The Debye temperature and basal-plane Drude plasma energy of 12 crystals of space group R-3m were calculated with r2SCAN in the unnamed plane-wave code, and the results are collected in the following table.

| crystal | elastic Debye temperature (K) | basal-plane Drude plasma energy (eV) |
|---|---|---|
| AuPt | 204 | 7.35 |
| In2SbP | 232 | 6.42 |
| AlGaAu | 246 | 7.97 |
| Ta2Nb3 | 267 | 7.14 |
| AlAg | 269 | 8.47 |
| TiTaGe2 | 334 | 4.36 |
| Nb2W3 | 341 | 6.57 |
| TiTaSi2 | 358 | 4.65 |
| HfNbSi2 | 362 | 4.33 |
| ZrMoSi2 | 391 | 4.23 |
| Nb2Mo3 | 400 | 7.07 |
| Mg2Ni3B | 562 | 3.05 |

The basal-plane Drude plasma energy is highest for AlAg, at 8.47 eV, and lowest for Mg2Ni3B, at 3.05 eV. The basal-plane Drude plasma energy and the Debye temperature tend to move in opposite directions: where the basal-plane Drude plasma energy is higher, the Debye temperature is usually lower. One exception is Nb2Mo3 compared with TiTaGe2. Its basal-plane Drude plasma energy of 7.07 eV exceeds the 4.36 eV of TiTaGe2, while its Debye temperature of 400 K is higher than the 334 K of TiTaGe2. Taking the 3 crystals that contain silicon as one group, we find a mean basal-plane Drude plasma energy of 4.40 eV, and for all other crystals 6.49 eV.